Computed mean nearest-neighbour distance, surface energy and work function of films with (10-10) faces

Calculations with PBEsol in GPAW 26.7.0 gave mean nearest-neighbour distance, surface energy and work function for 11 films with (10-10) faces. The table collects the results.

| crystal | crystal structure | film | mean nearest-neighbour distance (Å) | surface energy (J/m²) | work function (eV) |
|---|---|---|---|---|---|
| AuPt(10-10) | R-3m | 4.1 Å | 2.6938 | 1.61 | 5.635 |
| AlAg(10-10) | R-3m | 5.9 Å | 2.6798 | 1.00 | 4.357 |
| Zr(10-10) | hcp | 16.5 Å | 3.1006 | 1.82 | 3.897 |
| YGaPb(10-10) | P-62m | 13.3 Å | 2.8458 | 0.86 | 3.524 |
| ZnCu(10-10) | R-3m | 4.5 Å | 2.4438 | 1.32 | 4.474 |
| PtPb(10-10) | NiAs type | 14.9 Å | 2.7594 | 0.81 | 4.139 |
| Al(10-10) | hcp | 4.9 Å | 2.7365 | 0.89 | 4.158 |
| BaTl2(10-10) | P6_3/mmc | 13.6 Å | 3.2680 | 0.84 | 3.968 |
| InCuO2(10-10) | R-3m | 5.7 Å | 1.8697 | 1.35 | 5.591 |
| Ag2F(10-10) | CdI2 type | 10.2 Å | 2.3649 | 0.70 | 5.093 |
| CuAu3Sn4(10-10) | P-3m1 | 3.7 Å | 2.6727 | 0.65 | 4.417 |

The table shows a tendency. As the work function grows, the mean nearest-neighbour distance mostly falls. The tendency fails for AuPt(10-10) and ZnCu(10-10). The work function is 5.635 eV for AuPt(10-10) and 4.474 eV for ZnCu(10-10). The mean nearest-neighbour distance is 2.6938 Å for AuPt(10-10) and 2.4438 Å for ZnCu(10-10), so that of AuPt(10-10) is larger. Of the crystals in the table, AuPt(10-10) has the largest work function, at 5.635 eV. The smallest work function belongs to YGaPb(10-10), at 3.524 eV.